### Table of effective electron mass and band gap for crystals that contain silicon

For each of 9 crystals that contain silicon, the table gives the effective electron mass and band gap as calculated with PBEsol in VASP.

```
crystal               electron mass (mₑ)  band gap (eV)
Mg4Si3SnN8 (P3m1)                    0.2          0.835
Zn4SiSnO8 (C2/m)                     0.2          1.290
Si9Ge (I-4m2)                        0.3          0.403
Si3Ge2PbN8 (Pm)                      0.4          1.423
SiAsPO7 (P2_1)                       0.6          3.142
SnSiO4 (P6_3)                        0.6          3.043
SiO2 (I4/mmm)                        0.6          5.464
Si9GePb2C12 (P3m1)                   0.7          1.762
La2Si3N4O3 (P-42_1m)                 0.9          2.840
```

- Extremes of band gap: maximum 5.464 eV (SiO2), minimum 0.403 eV (Si9Ge).
- A larger effective electron mass mostly goes with a larger band gap in these crystals.
- A deviation: La2Si3N4O3 has effective electron mass 0.9 mₑ and band gap 2.840 eV, while SiO2 has effective electron mass 0.6 mₑ and band gap 5.464 eV. Although the effective electron mass of La2Si3N4O3 is larger, its band gap is smaller.
- The tendency also fails for Si9GePb2C12 relative to SiAsPO7. With a larger effective electron mass (0.7 mₑ against 0.6 mₑ), Si9GePb2C12 has a band gap of 1.762 eV, which is smaller than the 3.142 eV of SiAsPO7.
- Within the table, the 5 crystals that contain oxygen show a mean band gap of 3.156 eV, compared with 1.106 eV for those that do not.